### Crystals that contain magnesium compared by Debye temperature, Poisson's ratio and minimum optical phonon frequency

The table below holds calculated values of Debye temperature, Poisson's ratio and minimum optical phonon frequency for 9 crystals that contain magnesium. All of them come from PBE runs in VASP 6.6.1.

<table>
<tr><th>crystal</th><th>elastic Debye temperature (K)</th><th>Poisson's ratio</th><th>min. optical phonon at Γ (cm⁻¹)</th></tr>
<tr><td>MgSiO3 (R3c)</td><td>959.9</td><td>0.23</td><td>271</td></tr>
<tr><td>MgSnN2 (P-4m2)</td><td>481.0</td><td>0.29</td><td>194</td></tr>
<tr><td>MgO (wurtzite)</td><td>604.7</td><td>0.32</td><td>187</td></tr>
<tr><td>Mg4SiGe (P4/mmm)</td><td>491.1</td><td>0.17</td><td>135</td></tr>
<tr><td>Mg4ZnO5 (Immm)</td><td>774.0</td><td>0.23</td><td>130</td></tr>
<tr><td>Mg2AsBr (R3m)</td><td>194.9</td><td>0.31</td><td>48</td></tr>
<tr><td>Mg4Te3S (P-4m2)</td><td>212.0</td><td>0.34</td><td>46</td></tr>
<tr><td>MgPb2Se2S (P-3m1)</td><td>227.4</td><td>0.28</td><td>45</td></tr>
<tr><td>MgTe (P6_422)</td><td>192.6</td><td>0.35</td><td>27</td></tr>
</table>

The Poisson's ratio ranges from 0.17 for Mg4SiGe to 0.35 for MgTe. The Debye temperature and the Poisson's ratio largely move in opposite directions. Compare MgO with MgPb2Se2S: MgO has the higher Debye temperature (604.7 K versus 227.4 K) but the higher Poisson's ratio (0.32 versus 0.28).